Computed density of states near the Fermi level and work function for films with (101) faces that contain silicon

So we have 15 films with (101) faces that contain silicon. For each, the table shows the density of states near the Fermi level and work function, calculated with PBEsol. The code was VASP 6.6.1.

```
crystal	crystal structure	film	DOS within 0.2 eV of the Fermi level (states/eV per atom)	work function (eV)
Zr2Hf13Si10(101)	–	8 Å, Zr at the surface	0.83	3.7
WSi2(101)	I4/mmm	11.9 Å	0.43	5.1
Zr2Ta10Si3(101)	–	10 Å, Zr at the surface	0.70	3.7
CoNiSi4(101)	P4/mmm	12.3 Å	0.26	4.9
TiNiSi4(101)	P4/mmm	12.6 Å	0.50	5.0
Nb4CoSi(101)	P4/mcc	3.9 Å	1.07	4.2
Ta10Ni2Si3(101)	–	10 Å, Ni at the surface	1.02	4.4
Hf13Ti2Si10(101)	–	8 Å, Ti at the surface	0.87	3.9
Zr2Si(101)	I4/mcm	4.1 Å	1.06	3.5
Ta2Si(101)	–	10 Å, Si at the surface	0.83	4.1
W3Si4As2(101)	–	9 Å, As at the surface	0.27	4.6
NiRuSi4(101)	P4/mmm	9.5 Å	0.52	5.0
WMoSi4(101)	P4/mmm	5.9 Å	0.64	5.0
Hf13Ta2Si10(101)	–	8 Å, Ta at the surface	0.72	4.1
CaCo2SiAs(101)	–	7 Å, Si at the surface	0.76	4.6
```

The work function runs from 3.5 eV for Zr2Si(101) up to 5.1 eV for WSi2(101). The density of states near the Fermi level and the work function mostly pull in opposite directions. The crystals with the higher density of states near the Fermi level tend to have the smaller work function. Here's an exception. The density of states near the Fermi level of Ta10Ni2Si3(101), 1.02 states/eV per atom, is higher than the 0.70 states/eV per atom of Zr2Ta10Si3(101). Even so, the work function of Ta10Ni2Si3(101) is larger: 4.4 eV, where Zr2Ta10Si3(101) has 3.7 eV.